Computed minimum optical phonon frequency and band gap of crystals that contain oxygen

The table lists 9 crystals that contain oxygen with their minimum optical phonon frequency and band gap. All values were calculated with PBEsol in VASP.

```
crystal           structure  min. optical phonon at Γ (cm⁻¹)  band gap (eV)
OsO2                 rutile                              153           0.00
LiNbO3                  R3m                              142           2.68
Ba2ZrGeO6              Amm2                               93           2.10
Ca3GeO                Pm-3m                               87           0.00
K2MgC2O6               R-3m                               71           4.02
CeO2                 rutile                               59           2.09
VGa3O7                  R3m                               40           3.30
LiWO3      cubic perovskite                             -188           0.00
MgCoO3     cubic perovskite                             -231           0.00
```

Knowing the minimum optical phonon frequency of a crystal here gives no clear hint about its band gap.

Negative entries in the phonon table denote imaginary frequencies. An imaginary frequency shows that the structure is not stable in this form.